A comparison of maximum atomic spin moment and band gap on the k-point mesh in crystals of space group P4_2nm

Using VASP with PBE+U, the maximum atomic spin moment and band gap on the k-point mesh were calculated for 19 crystals of space group P4_2nm, and the results are collected in the table below. Gaps under 0.1 eV are given as zero.

| crystal | max. spin moment of an atom (μB) | gap on the k-point mesh (eV) |
|---|---|---|
| LiScCoF6 | 2.80 | 3.60 |
| NaCrCoF6 | 2.94 | 3.34 |
| GaTlFeF6 | 3.79 | 3.33 |
| LiMnCrF6 | 4.68 | 3.04 |
| LiVFeF6 | 3.79 | 2.30 |
| LiNi2F6 | 2.34 | 1.79 |
| NaNiRhF6 | 1.84 | 1.72 |
| Fe2AgF6 | 4.40 | 1.67 |
| TiFeSbO6 | 4.33 | 1.59 |
| FeNiAgF6 | 4.40 | 1.55 |
| VNiAuF6 | 1.93 | 1.17 |
| V2SbO6 | 1.87 | 0.89 |
| VFeSnO6 | 4.30 | 0.88 |
| Na2Zn2Co4O7 | 2.62 | 0.80 |
| MnFeSbO6 | 4.31 | 0.66 |
| MnCrSnO6 | 3.15 | 0.56 |
| CrCoSbO6 | 3.10 | 0.36 |
| MnCrBiO6 | 3.06 | 0.19 |
| FeCuPdF6 | 4.35 | 0.13 |

Looking at the maximum atomic spin moment, the two ends of the range are LiMnCrF6 with 4.68 μB and NaNiRhF6 with 1.84 μB. The band gap on the k-point mesh and the maximum atomic spin moment do not seem to be related in any clear way for these crystals. For the crystals that contain iron, 8 in total, the mean maximum atomic spin moment is 4.21 μB. For the rest it is 2.76 μB.